### On the electron affinity and minimum direct gap of films that contain tellurium

The following table holds the electron affinity and minimum direct gap of 8 films that contain tellurium. Each value was obtained from an HSE03 calculation in VASP. The crystal structures had been relaxed beforehand with a different method, r2SCAN.

```
crystal            crystal structure    film  electron affinity (eV)  minimum direct gap (eV)
GaCuTe2(110)                   I-42d   4.2 Å                   3.546                    2.067
Hg2TeSe(11-20)                   R3m   9.1 Å                   4.334                    1.125
Ge4SnTe4Se(11-20)                R3m   6.3 Å                   4.258                    1.044
Cd2HgTeS2(11-20)                P3m1   8.6 Å                   4.068                    1.734
ZnHgTeSe(11-20)                 P3m1   6.5 Å                   3.973                    1.954
SnPb4TeS4(11-20)                 R3m   4.2 Å                   3.065                    1.772
YbTe(001)                  rock salt  15.6 Å                   3.047                    2.027
Cd5Te4Se(100)                  I-4m2   9.1 Å                   3.816                    1.906
```

Among these crystals, GaCuTe2(110) reaches the largest minimum direct gap. The crystal with the smallest minimum direct gap is Ge4SnTe4Se(11-20). Crystals with a larger electron affinity tend to have a smaller minimum direct gap.

The tendency does not hold for ZnHgTeSe(11-20) and SnPb4TeS4(11-20). Although the electron affinity is larger for ZnHgTeSe(11-20), at 3.973 eV compared with 3.065 eV, its minimum direct gap of 1.954 eV is larger than the 1.772 eV of SnPb4TeS4(11-20). A mean minimum direct gap of 1.507 eV holds for the 4 crystals that contain selenium. The rest have a mean of 1.900 eV.